For 10 crystals that contain magnesium, the table gives the band gaps as calculated with r2SCAN in VASP. The mean atomic mass column is derived from the formula, not computed.

```json
[
  {"crystal": "MgIn2N2", "structure": "R-3m", "band gap (eV)": 0.62, "mean atomic mass (u)": 56.39},
  {"crystal": "NaMgBr3", "structure": "cubic perovskite", "band gap (eV)": 3.63, "mean atomic mass (u)": 57.40},
  {"crystal": "K8MgZn7F24", "structure": "Pm-3m", "band gap (eV)": 5.89, "mean atomic mass (u)": 31.27},
  {"crystal": "RbMgSbO3", "structure": "R3m", "band gap (eV)": 3.58, "mean atomic mass (u)": 46.59},
  {"crystal": "MgW", "structure": "Cmmm", "band gap (eV)": 0.00, "mean atomic mass (u)": 104.07},
  {"crystal": "Mg3MoN4", "structure": "Pmn2_1", "band gap (eV)": 3.47, "mean atomic mass (u)": 28.11},
  {"crystal": "MgSe2", "structure": "Pa-3", "band gap (eV)": 2.08, "mean atomic mass (u)": 60.75},
  {"crystal": "MgAu3", "structure": "Cu3Au type", "band gap (eV)": 0.00, "mean atomic mass (u)": 153.80},
  {"crystal": "MgI2", "structure": "fluorite", "band gap (eV)": 1.29, "mean atomic mass (u)": 92.70},
  {"crystal": "MgBe2Te3", "structure": "P3m1", "band gap (eV)": 2.29, "mean atomic mass (u)": 70.85}
]
```

A larger band gap tends to go with a lower mean atomic mass. MgBe2Te3 and MgIn2N2 are an exception. With 2.29 eV against 0.62 eV, MgBe2Te3 has the larger band gap, yet its mean atomic mass of 70.85 u is higher than the 56.39 u of MgIn2N2.